The table below lists the volume per atom, degree of spin polarisation near the Fermi level, density and density of states near the Fermi level of 9 crystals of space group Fmm2. I calculated all values with PBEsol in VASP.

| crystal | volume per atom (Å³) | degree of spin polarisation (%) | density (g/cm³) | DOS within 0.2 eV of the Fermi level (states/eV per atom) |
|---|---|---|---|---|
| Fe3PdB2 | 9.53 | 19 | 8.585 | 0.60 |
| Fe3PtB2 | 9.66 | 19 | 11.011 | 0.60 |
| FeCoPt2B2 | 10.62 | 41 | 13.725 | 0.71 |
| Fe3CoB2 | 8.56 | 4 | 8.025 | 0.72 |
| FeNi3B2 | 8.54 | 26 | 8.218 | 0.79 |
| MnCoNi2B2 | 8.55 | 10 | 8.181 | 0.84 |
| MgVAs | 16.73 | 17 | 4.970 | 0.98 |
| FeCo2NiB2 | 8.49 | 48 | 8.277 | 1.02 |
| Co3PdB2 | 9.19 | 56 | 9.177 | 1.17 |

Of all the crystals here, Co3PdB2 has the highest degree of spin polarisation near the Fermi level (56 %), while Fe3CoB2 has the lowest (4 %). Crystals with a higher density mostly have a higher degree of spin polarisation near the Fermi level as well. The tendency does not hold for Fe3PtB2 and FeCo2NiB2. The density of Fe3PtB2 is 11.011 g/cm³ and that of FeCo2NiB2 is 8.277 g/cm³, but the degree of spin polarisation near the Fermi level of Fe3PtB2, 19 %, is lower than the 48 % of FeCo2NiB2. A similar density does not guarantee a similar degree of spin polarisation near the Fermi level. MnCoNi2B2 has 8.181 g/cm³ and FeCo2NiB2 has 8.277 g/cm³, but their degrees of spin polarisation near the Fermi level are 10 % and 48 %.